For 8 crystals of space group Imm2 that contain phosphorus, we calculated the minimum direct gaps with r2SCAN+D3(BJ) in GPAW 26.7.0, and the results are collected in the table below. The crystal structures used here had previously been relaxed with PBEsol. The mean atomic mass is not a calculated quantity but follows directly from the chemical formula.

```
crystal    minimum direct gap (eV)  mean atomic mass (u)
Al2GaAsP2                      2.0                 43.43
Ga3AsP2                        1.9                 57.67
Al3AsP2                        1.9                 36.30
AlIn2P3                        1.9                 58.26
Al2InAsP2                      1.9                 50.94
Ga5As3P2                       1.5                 63.53
GaIn2AsP2                      0.8                 72.71
In3AsP2                        0.7                 80.22
```

At 2.0 eV, the minimum direct gap of Al2GaAsP2 is the largest in the table. That of In3AsP2, 0.7 eV, is the smallest. Across the table, minimum direct gap and mean atomic mass broadly move in opposite directions. Exceptions do occur. Al2GaAsP2 has a larger minimum direct gap than Al3AsP2 (2.0 eV against 1.9 eV), yet its mean atomic mass is higher (43.43 u against 36.30 u). Separating the 4 crystals that contain aluminium from the rest gives mean minimum direct gaps of 1.9 eV and 1.2 eV, respectively.